Values of degree of spin polarisation near the Fermi level and Fermi velocity in crystals that contain manganese

The table below lists the degree of spin polarisation near the Fermi level and Fermi velocity of 8 crystals that contain manganese, all calculated with revTPSS in VASP. The structures were not relaxed with the same method. That step had been done with PBEsol beforehand.

```
crystal	degree of spin polarisation (%)	mean Fermi velocity (×10⁵ m/s)
MnFe (Cmme)	53.1	2.448
Mn3Ga (I4/mmm)	51.5	3.105
MnCoNiGe (F-43m)	47.2	3.048
MnAs (NiAs type)	24.6	3.595
MnSb (NiAs type)	17.7	4.051
MnNiPdGe (F-43m)	15.8	5.186
MnBi (NiAs type)	4.4	5.793
MnCdCoSi (P4mm)	2.4	4.346
```

Of the crystals in the table, MnFe has the highest degree of spin polarisation near the Fermi level (53.1 %) and MnCdCoSi the lowest degree of spin polarisation near the Fermi level (2.4 %). On the whole, the degree of spin polarisation near the Fermi level goes down as the Fermi velocity goes up: where the Fermi velocity is higher, the degree of spin polarisation near the Fermi level is mostly lower. An example that does not fit is Mn3Ga, whose Fermi velocity of 3.105 ×10⁵ m/s is higher than the 3.048 ×10⁵ m/s of MnCoNiGe, while its degree of spin polarisation near the Fermi level, at 51.5 %, is higher than the 47.2 % of MnCoNiGe. Take MnAs 24.6 %, MnSb 17.7 %, MnBi 4.4 %. Only one element is replaced each time, by the next one down the same group, and the degree of spin polarisation near the Fermi level goes down at each step.